Listed below are 13 films with (11-20) faces. Their mean nearest-neighbour distance and surface energy were calculated in SevenNet 0.13.0 with SevenNet-l3i5.

| crystal | crystal structure | film | mean nearest-neighbour distance (Å) | surface energy (J/m²) |
|---|---|---|---|---|
| Co4Ni2Rh(11-20) | R3m | 6.4 Å | 2.371 | 2.546 |
| TiNbC(11-20) | P3m1 | 7.7 Å | 2.076 | 2.445 |
| Al3NiPt(11-20) | P3m1 | 6.2 Å | 2.485 | 1.387 |
| InAlN2(11-20) | P3m1 | 10.0 Å | 1.937 | 1.164 |
| Ga2CO(11-20) | P3m1 | 8.3 Å | 1.938 | 1.027 |
| SnGeSiC(11-20) | R3m | 7.5 Å | 2.046 | 0.896 |
| SiGe2C(11-20) | R3m | 7.1 Å | 2.086 | 0.725 |
| GaInSbAs(11-20) | P3m1 | 8.7 Å | 2.563 | 0.396 |
| KYF4(11-20) | R-3m | 6.0 Å | 2.257 | 0.358 |
| Cs2O(11-20) | R-3m | 10.7 Å | 2.689 | 0.228 |
| SnPbTe2(11-20) | R-3m | 4.6 Å | 2.995 | 0.155 |
| ZnCdTe2(11-20) | P3m1 | 4.5 Å | 2.656 | 0.118 |
| HgCdTe2(11-20) | P3m1 | 9.2 Å | 2.818 | 0.098 |

Mean nearest-neighbour distance is largest for SnPbTe2(11-20) (2.995 Å) and smallest for InAlN2(11-20) (1.937 Å). Mean nearest-neighbour distance tends to fall as surface energy rises in this table. For Co4Ni2Rh(11-20) the surface energy is higher than for Ga2CO(11-20) (2.546 J/m², 1.027 J/m²), but the mean nearest-neighbour distance is larger (2.371 Å, 1.938 Å). Likewise, Al3NiPt(11-20) has a higher surface energy than SnGeSiC(11-20) (1.387 J/m² against 0.896 J/m²) but a larger mean nearest-neighbour distance (2.485 Å against 2.046 Å).